**Crystals of two elements: calculated density of states near the Fermi level, degree of spin polarisation near the Fermi level and net spin moment per atom**

I ran LDA calculations in VASP 6.6.1 for 7 crystals of two elements, and the table gives the density of states near the Fermi level, degree of spin polarisation near the Fermi level and net spin moment per atom that came out of them. For the structures themselves I relied on a prior relaxation with PBEsol.

| crystal | DOS within 0.2 eV of the Fermi level (states/eV per atom) | degree of spin polarisation (%) | net moment per atom (μB) |
|---|---|---|---|
| TiAu (WC type) | 1.5 | 1.92 | 0.173 |
| FeCo (CsCl type) | 1.0 | 72.50 | 2.163 |
| MnFe3 (Cmmm) | 1.2 | 37.07 | 1.717 |
| Co2Rh (Immm) | 1.8 | 0.13 | 1.079 |
| Mn3Fe5 (Cmm2) | 1.4 | 33.97 | 1.503 |
| Co7Ru (P4/mmm) | 1.5 | 21.36 | 1.027 |
| Co2Cu (I4/mmm) | 1.4 | 77.28 | 1.104 |

Of all the crystals here, FeCo has the largest net spin moment per atom (2.163 μB), while TiAu has the smallest (0.173 μB). On the whole, the density of states near the Fermi level is lower where the net spin moment per atom is larger, though not in every case. Compare Co2Rh with TiAu. Although Co2Rh has the larger net spin moment per atom, 1.079 μB against 0.173 μB, its density of states near the Fermi level of 1.8 states/eV per atom is higher than that of TiAu, 1.5 states/eV per atom. If I take the 3 crystals that contain iron, their net spin moments per atom average 1.794 μB. For the rest of the table the average is 0.846 μB.